**Worked example: surface energy, work function and mean nearest-neighbour distance of films that contain niobium**

We start from 16 films that contain niobium. For each of them the table gives the surface energy, work function and mean nearest-neighbour distance, calculated at the r2SCAN level with VASP 6.6.1.

| crystal | crystal structure | film | surface energy (J/m²) | work function (eV) | mean nearest-neighbour distance (Å) |
|---|---|---|---|---|---|
| TiNbN2(001) | I4_1/amd | 6.4 Å | 1.43 | 2.683 | 2.083 |
| HfTaNbC3(010) | Imm2 | 9.0 Å | 1.61 | 3.383 | 2.168 |
| NbN(10-10) | NiAs type | 12.8 Å | 2.45 | 3.650 | 2.178 |
| Nb2CN(100) | Imm2 | 8.9 Å | 2.84 | 4.018 | 2.144 |
| NbP(11-20) | WC type | 9.9 Å | 2.47 | 4.018 | 2.497 |
| Nb6C5N(10-10) | P-31m | 9.2 Å | 3.44 | 4.144 | 2.145 |
| NbMo2(10-10) | P-3m1 | 3.9 Å | 3.00 | 4.209 | 2.453 |
| TiNbAl2Ru(110) | I4mm | 4.3 Å | 1.83 | 4.213 | 2.566 |
| Ta2NbP3(10-10) | P-62m | 9.9 Å | 2.66 | 4.286 | 2.491 |
| NbWSi2Ge2(100) | C2/m | 12.2 Å | 1.74 | 4.321 | 2.601 |
| NbAl6W(010) | C2/m | 3.9 Å | 2.06 | 4.384 | 2.604 |
| Ta2NbRu3(110) | P4/mmm | 4.3 Å | 2.46 | 4.438 | 2.586 |
| TaNb3As2P2(010) | Cm | 5.1 Å | 2.57 | 4.457 | 2.457 |
| TaNbAs4(010) | Cm | 5.1 Å | 1.74 | 4.488 | 2.546 |
| TiNbRu2(110) | Heusler | 6.6 Å | 2.33 | 4.547 | 2.634 |
| TaNbP2(010) | Imm2 | 8.4 Å | 2.89 | 4.820 | 2.460 |

Of the crystals in the table, Nb6C5N(10-10) has the highest surface energy, 3.44 J/m², and TiNbN2(001) has the lowest, 1.43 J/m². Knowing the mean nearest-neighbour distance of a crystal here tells us little about its surface energy.

If we take only the 3 crystals that contain titanium, we find a mean surface energy of 1.86 J/m², compared with 2.46 J/m² for all others. With a mean nearest-neighbour distance of 2.168 Å and 2.178 Å, HfTaNbC3(010) and NbN(10-10) are almost alike in this respect. Their surface energy is not: 1.61 J/m² against 2.45 J/m².